Single layers: mean nearest-neighbour distance and minimum direct gap

Each row is one of 7 single layers. The columns give the mean nearest-neighbour distance and minimum direct gap. These are calculated values (revPBE+D3(BJ), GPAW 26.7.0).

| crystal | mean nearest-neighbour distance (Å) | minimum direct gap (eV) |
|---|---|---|
| Bi4Te3Se2S | 2.960 | 1.3 |
| Sb4Te3Se2S | 2.877 | 1.0 |
| ZnPbTe2 | 2.755 | 1.5 |
| GaInSe2 | 2.571 | 1.8 |
| Ga2TeSe | 2.515 | 1.3 |
| CdSnO2 | 2.222 | 2.4 |
| MgSnO2 | 2.065 | 3.2 |

- As a rule, a larger minimum direct gap comes with a smaller mean nearest-neighbour distance. There may be exceptions.
- Compare ZnPbTe2 (minimum direct gap 1.5 eV, mean nearest-neighbour distance 2.755 Å) with Ga2TeSe (minimum direct gap 1.3 eV, mean nearest-neighbour distance 2.515 Å). ZnPbTe2 has the larger minimum direct gap, yet the larger mean nearest-neighbour distance.
- The mean nearest-neighbour distance spans from 2.065 Å for MgSnO2 to 2.960 Å for Bi4Te3Se2S.